### Exercise: maximum gap near the Fermi level and maximum atomic spin moment for a set of point defects in crystals that contain silicon

The values in the table were not taken from experiment but calculated with TPSS in VASP: they gave the maximum gap near the Fermi level and maximum atomic spin moment of 9 point defects in crystals that contain silicon. All crystal structures had been relaxed beforehand with PBE.

| crystal | crystal structure | defect | max. gap near the Fermi level (eV) | max. spin moment of an atom (μB) |
|---|---|---|---|---|
| Si5GeN8 | R-3m | N vacancy (next to 4 Si), cell of 27 atoms | 0.95 | 0.18 |
| SiGe2SnO8 | Cmm2 | Ge vacancy (site 1 of 2), cell of 23 atoms | 1.58 | 0.58 |
| Si3N4 | P31c | S-doped, cell of 28 atoms | 3.34 | 0.04 |
| Si3Ge3N8 | R3 | Ge vacancy, cell of 27 atoms | 1.90 | 0.53 |
| Si4SnC5 | Imm2 | C vacancy (next to 2 Si and 2 Sn), cell of 29 atoms | 1.09 | 0.19 |
| Si2GeN4 | Pm | Si vacancy (site 4 of 4), cell of 27 atoms | 2.19 | 0.34 |
| SiGe5N8 | I-4 | Ge vacancy (site 1 of 2), cell of 27 atoms | 0.98 | 0.52 |
| SiGeSnN4 | Cm | Ge vacancy (6-fold site), cell of 27 atoms | 1.28 | 0.34 |
| SnSiO4 | P2 | Sb-doped, cell of 36 atoms | 1.37 | 0.20 |

The maximum atomic spin moment was largest for the Ge vacancy in SiGe2SnO8 and smallest for S-doped Si3N4, with values of 0.58 μB and 0.04 μB. Knowing the maximum gap near the Fermi level of a crystal in this set did not tell us much about its maximum atomic spin moment. Taking only the 6 crystals that contain germanium, we obtained a mean maximum atomic spin moment of 0.42 μB, compared with 0.14 μB for all others.